# Table of bulk modulus, volume per atom and shear modulus for crystals that contain aluminium

The table lists 14 crystals that contain aluminium with their bulk modulus, volume per atom and shear modulus. All values were calculated with MACE-MPA-0 in MACE.

| crystal | structure | bulk modulus (GPa) | volume per atom (Å³) | shear modulus (GPa) |
|---|---|---|---|---|
| Ti4Al3Si5 | Cm | 128.59 | 14.792 | 87.8 |
| Al7Ni3 | Im-3m | 118.48 | 14.684 | 60.0 |
| Al6C3O2 | R-3m | 161.24 | 12.115 | 55.3 |
| Al5NiCu2Ag2 | Cm | 103.08 | 15.189 | 45.2 |
| ThAl3 | P6_3/mmc | 98.29 | 21.016 | 42.4 |
| Al5PtW2 | P4/mmm | 185.40 | 15.104 | 37.0 |
| AlIn5P6 | Cm | 73.13 | 25.586 | 31.3 |
| Al6AsP5 | Cm | 77.19 | 21.435 | 30.4 |
| Al2GaSbN4 | Pm | 127.53 | 12.952 | 29.2 |
| Al7Pt | Pmmm | 102.95 | 15.876 | 27.6 |
| Al2In2Sb3As | Amm2 | 47.40 | 31.141 | 21.1 |
| AlInSe3 | R32 | 61.43 | 23.649 | 18.6 |
| Al2Ag2Se3S | C2 | 51.79 | 24.486 | 16.4 |
| YAlGa2As4 | Pm | 56.85 | 26.083 | 8.1 |

- The volume per atom is largest for Al2In2Sb3As (31.141 Å³) and smallest for Al6C3O2 (12.115 Å³).
- The bulk modulus and the volume per atom tend to move in opposite ways. A higher bulk modulus usually comes with a smaller volume per atom.
- Al2GaSbN4 and Al5PtW2 are a counterexample. With 185.40 GPa against 127.53 GPa, Al5PtW2 has the higher bulk modulus. But its volume per atom is larger: 15.104 Å³, against 12.952 Å³ for Al2GaSbN4.